**A table of scandium-doped crystals with distance to the site's neighbours and change in volume per atom**

This table lists 17 scandium-doped crystals. For each one it gives the distance to the site's neighbours and change in volume per atom. All values were calculated with r2SCAN+D3(BJ)-ATM in the unnamed code.

<table>
<tr><th>crystal</th><th>crystal structure</th><th>defect</th><th>mean distance to neighbours (Å)</th><th>change in volume (%)</th></tr>
<tr><td>HgTe</td><td>zinc blende</td><td>Sc-doped, cell of 32 atoms</td><td>2.808</td><td>0.7</td></tr>
<tr><td>SnSe2</td><td>CdI2 type</td><td>Sc-doped, cell of 27 atoms</td><td>2.718</td><td>-2.3</td></tr>
<tr><td>TaW2Si6</td><td>C2/m</td><td>Sc-doped, cell of 45 atoms</td><td>2.687</td><td>0.7</td></tr>
<tr><td>ZrHf3Se3S5</td><td>Cm</td><td>Sc-doped, cell of 24 atoms</td><td>2.610</td><td>-1.3</td></tr>
<tr><td>MoSe2</td><td>P6_3/mmc</td><td>Sc-doped, cell of 24 atoms</td><td>2.606</td><td>1.7</td></tr>
<tr><td>Cu2ZnSnSe4</td><td>I-4</td><td>Sc-doped, cell of 40 atoms</td><td>2.566</td><td>-0.3</td></tr>
<tr><td>AlAgS2</td><td>P3m1</td><td>Sc-doped, cell of 36 atoms</td><td>2.550</td><td>1.5</td></tr>
<tr><td>ZrB2</td><td>P6/mmm</td><td>Sc-doped, cell of 54 atoms</td><td>2.528</td><td>-0.2</td></tr>
<tr><td>WMo3S8</td><td>Cm</td><td>Sc-doped, cell of 48 atoms</td><td>2.507</td><td>0.7</td></tr>
<tr><td>ZnS</td><td>zinc blende</td><td>Sc-doped, cell of 54 atoms</td><td>2.468</td><td>1.3</td></tr>
<tr><td>TiB2</td><td>P6/mmm</td><td>Sc-doped, cell of 24 atoms</td><td>2.409</td><td>2.0</td></tr>
<tr><td>CaAl2O4</td><td>P2_1/m</td><td>Sc-doped, cell of 28 atoms</td><td>2.377</td><td>-1.0</td></tr>
<tr><td>YTaO4</td><td>P2/c</td><td>Sc-doped, cell of 24 atoms</td><td>2.322</td><td>-1.4</td></tr>
<tr><td>ZrO2</td><td>P2_1/c</td><td>Sc-doped, cell of 24 atoms</td><td>2.179</td><td>0.0</td></tr>
<tr><td>NbSiC2</td><td>P3m1</td><td>Sc-doped, cell of 32 atoms</td><td>2.137</td><td>0.6</td></tr>
<tr><td>CaClF</td><td>P6_3/mmc</td><td>Sc-doped, cell of 24 atoms</td><td>2.120</td><td>-0.4</td></tr>
<tr><td>LiNbO3</td><td>R3c</td><td>Sc-doped, cell of 40 atoms</td><td>2.119</td><td>2.2</td></tr>
</table>

Compare the distance to the site's neighbours with the change in volume per atom. There's no clear pattern in this table. Which crystal has the largest change in volume per atom? That's Sc-doped LiNbO3, at 2.2 %. The smallest belongs to Sc-doped SnSe2, at -2.3 %.